### Computed formation energy, Young's modulus and mean nearest-neighbour distance for a set of crystals that contain cadmium

Using UPET at the PET-OMAD-S level, we have calculated the formation energy, Young's modulus and mean nearest-neighbour distance of 8 crystals that contain cadmium. The results are collected in the table below. The mean atomic mass requires no calculation, as it is fixed by the chemical formula.

```
crystal	mean atomic mass (u)	formation energy (eV/atom)	Young's modulus (GPa)	mean nearest-neighbour distance (Å)
Cd6Te3Se2S (P3m1)	103.9	-0.45	38.20	2.6636
MgCdTe2 (Cm)	98.0	-0.60	32.28	2.7925
BaSrCd4As4 (C2/m)	97.4	-0.62	69.42	2.8092
CdAg2SiSe4 (I-42m)	84.0	-0.32	42.05	2.4199
Ga2CdSe4 (I-4)	81.1	-0.59	50.29	2.4538
Zn2Cd4Se3S3 (Pc)	76.1	-0.62	51.80	2.4564
Zn3Cd3SeS5 (Cm)	64.4	-0.69	60.83	2.3821
MgZn2CdSeS3 (Cm)	55.3	-0.87	60.81	2.3881
```

Of the crystals considered, BaSrCd4As4 has the highest Young's modulus, at 69.42 GPa, whereas MgCdTe2 has the lowest, at 32.28 GPa. A higher formation energy is, for the most part, accompanied by a lower Young's modulus.

One exception is BaSrCd4As4 relative to MgZn2CdSeS3. The formation energy is -0.62 eV/atom for BaSrCd4As4 and -0.87 eV/atom for MgZn2CdSeS3, but the Young's modulus of BaSrCd4As4, 69.42 GPa, is higher than the 60.81 GPa of MgZn2CdSeS3. Despite an almost identical formation energy, at -0.60 eV/atom for MgCdTe2 and -0.59 eV/atom for Ga2CdSe4, the two crystals differ markedly in Young's modulus: 32.28 GPa against 50.29 GPa.